For 14 crystals that contain strontium, the elastic constant C33, elastic constant C11, elastic constant C12 and shear modulus were calculated with MACE-MPA-0 using MACE. The results are tabulated below.

```
crystal	structure	C33 (GPa)	C11 (GPa)	C12 (GPa)	shear modulus (GPa)
Sr3HfSn2O9	P4/mmm	292.6	291.60	72.28	89
SrTi2GeO6	P4/mmm	299.7	289.29	107.99	84
Sr2NbGaO6	P4/mmm	217.9	293.92	87.00	84
Sr2TiIrO6	P4/mmm	278.0	269.19	129.32	74
Sr2TiO4	I4/mmm	203.3	223.34	62.77	70
Sr2MgNb2PbO9	P-3m1	219.3	229.43	87.32	69
Sr3CaPtO6	R-3c	220.9	154.22	67.06	51
SrCaRu2O6	P4/mmm	241.5	228.98	146.00	48
SrCaO2	P-6m2	246.1	175.27	76.33	46
SrZrCO	P3m1	154.6	127.45	72.21	23
BaSrO4	I422	203.3	108.13	102.09	23
SrCdSnH2	P3m1	44.9	83.67	44.34	21
SrLi3AuSb2	R3m	89.0	84.15	24.78	18
K5Sr2As3	I4/mmm	29.3	32.38	17.18	11
```

The highest shear modulus in the table belonged to Sr3HfSn2O9 (89 GPa), the lowest to K5Sr2As3 (11 GPa). Crystals with a higher shear modulus mostly had a higher elastic constant C11 as well.

Against this, Sr3HfSn2O9 had a higher shear modulus than Sr2NbGaO6 (89 GPa and 84 GPa), while its elastic constant C11 was lower (291.60 GPa and 293.92 GPa). The 11 crystals that contain oxygen had a mean shear modulus of 60 GPa. The others had a mean of 17 GPa.